**Films that contain tungsten: work function and density of states near the Fermi level**

Here are 7 films that contain tungsten with their work function and density of states near the Fermi level, all calculated with WC in GPAW. Before these calculations, r2SCAN serves to relax the crystal structures.

```
crystal	crystal structure	film	work function (eV)	DOS within 0.2 eV of the Fermi level (states/eV per atom)
WMoSi3Ge(010)	Amm2	9.1 Å	4.4	0.47
WB3(10-10)	R-3m	7.5 Å	5.5	0.31
NbW3(010)	Cmmm	9.0 Å	4.8	0.76
WMoSi4(100)	Cmmm	9.0 Å	4.4	0.47
Ta2W2Mo(010)	Cm	4.5 Å	4.7	1.19
IrW(100)	Pmma	8.9 Å	5.1	0.80
W2MoSi6(100)	C2/m	15.6 Å	4.5	0.31
```

Here the work function and the density of states near the Fermi level seem unrelated, at least in any way the table makes clear.